Values of distance to the site's neighbours, substitution energy and change in volume per atom for 6 point defects in crystals that contain calcium follow. They were calculated with r2SCAN+D3(BJ) in the unnamed plane-wave code.

| crystal | crystal structure | defect | mean distance to neighbours (Å) | substitution energy (eV) | change in volume (%) |
|---|---|---|---|---|---|
| CaTiO3 | Pnma | Bi-doped, cell of 40 atoms | 2.155 | 8.67 | 3.9 |
| CaTa4O11 | P6_322 | Hf-doped, cell of 32 atoms | 2.067 | 1.10 | 1.9 |
| CaZnC2O6 | R-3 | B-doped, cell of 40 atoms | 1.359 | −0.68 | 0.3 |
| CaCu2O3 | Pmmn | F-doped, cell of 48 atoms | 1.995 | −0.81 | −0.1 |
| CaCl2 | R-3m | Se-doped, cell of 48 atoms | 3.025 | 3.74 | −0.5 |
| SrCaTi2O6 | I-42m | Na-doped, cell of 40 atoms | 2.747 | 5.18 | −0.5 |

The substitution energy is highest for Bi-doped CaTiO3 (8.67 eV) and lowest for F-doped CaCu2O3 (−0.81 eV). Substitution energy and distance to the site's neighbours tend to rise together. The trend does not hold for Bi-doped CaTiO3 and Se-doped CaCl2. Bi-doped CaTiO3 has the higher substitution energy, 8.67 eV against 3.74 eV, but its distance to the site's neighbours is smaller, 2.155 Å against 3.025 Å. The defects are neutral, and their energies refer to atoms exchanged with the pure elements.